The table below lists the calculated volume per atom and net spin moment per atom of 12 crystals of three elements. All values were obtained with PBEsol in VASP.

| crystal | structure | volume per atom (Å³) | net moment per atom (μB) |
|---|---|---|---|
| MgMnO2 | P2_1/m | 9.93 | 0.0 |
| WMo3O8 | R-3 | 10.30 | 0.6 |
| Fe3Co2Ni3 | Pm | 10.65 | 1.5 |
| HfNiO3 | R3c | 10.88 | 0.0 |
| Zn2CuO3 | I-4m2 | 11.64 | 0.1 |
| GdLuO3 | P3m1 | 13.03 | 1.4 |
| Mn2CoAu | P4/mmm | 13.51 | 2.2 |
| GaFe2Sb | Pmn2_1 | 14.70 | 0.9 |
| CeCoRu | Imma | 15.75 | 0.2 |
| InMo4S8 | F-43m | 18.17 | 0.1 |
| La3VO6 | P-62m | 19.67 | 0.2 |
| Li2VSe2 | Fmm2 | 19.99 | 0.6 |

If the table is split into the 3 crystals that contain cobalt and the remainder, the mean net spin moment per atom is 1.3 μB in the first group and 0.4 μB in the second. The volume per atom does not follow the net spin moment per atom in any evident way for this set of crystals.